# Calculated density and minimum direct gap of crystals of three elements

Calculations with SCAN in VASP provide the density and minimum direct gap of 8 crystals of three elements, which are set out in the table below. The column of mean atomic masses stands apart from the rest, as these values follow from the formula rather than from the calculations.

```
crystal         structure  density (g/cm³)  mean atomic mass (u)  minimum direct gap (eV)
MgBe2P2             P-3m1             2.45                    21                      3.1
TiSiO4             Pmn2_1             4.27                    23                      2.0
YAlO3                P3m1             4.52                    33                      3.8
AlBAs2                R3m             4.29                    47                      0.9
AlInAs2              P3m1             4.77                    73                      0.9
CsHgF3   cubic perovskite             6.74                    78                      3.3
Cs2SnI6             Fm-3m             4.66                   127                      0.4
HgZnTe2             P-4m2             6.97                   130                      0.2
```

Within this set, HgZnTe2 has the highest density, at 6.97 g/cm³, whereas MgBe2P2 has the lowest density, at 2.45 g/cm³. The mean atomic mass and the density broadly move together in this set, so that crystals with a higher mean atomic mass mostly show a higher density as well.

An exception can be seen in AlBAs2 compared with YAlO3, since AlBAs2 has a higher mean atomic mass (47 u as opposed to 33 u) but a lower density (4.29 g/cm³ as opposed to 4.52 g/cm³). The lower density of AlBAs2 compared with YAlO3, despite its heavier atoms, follows from the volume per atom, which is 18.174 Å³ for AlBAs2 and only 12.049 Å³ for YAlO3.